Densities of states near the Fermi level of crystals of three elements

I calculated densities of states near the Fermi level for 12 crystals of three elements with LDA, using CP2K 2026.2. The results are collected in the table below. Before these calculations, I had relaxed the crystal structures with PBEsol. The column with the mean atomic mass comes from the formulas, not from the calculations.

```
crystal   structure  mean atomic mass (u)  DOS within 0.2 eV of the Fermi level (states/eV per atom)
Hg2TeS         Ima2                 140.2                                                       0.41
Cu4BiAs        P4mm                  89.7                                                       0.33
In2MoB2        Imm2                  69.4                                                       0.31
Y2PN           R-3m                  55.7                                                       0.14
Zr2CN          R-3m                  52.1                                                       0.25
MnNiP         P-62m                  48.2                                                       0.63
V3Si4As2       C222                  46.1                                                       0.40
AlFe3B        Pm-3m                  41.1                                                       0.73
Al3CoNi        Imm2                  39.7                                                       0.61
Ti2MoN3       P-3m1                  39.0                                                       0.51
Si5Ge3C2         Cm                  38.2                                                       0.11
Ti2VC3         Immm                  30.5                                                       0.33
```

The largest value of density of states near the Fermi level in this set, 0.73 states/eV per atom, is that of AlFe3B. The smallest, 0.11 states/eV per atom, is that of Si5Ge3C2. I see no clear relation between the mean atomic mass and the density of states near the Fermi level in this table. The 3 crystals that contain carbon have a mean density of states near the Fermi level of 0.23 states/eV per atom. The others have a mean of 0.45 states/eV per atom.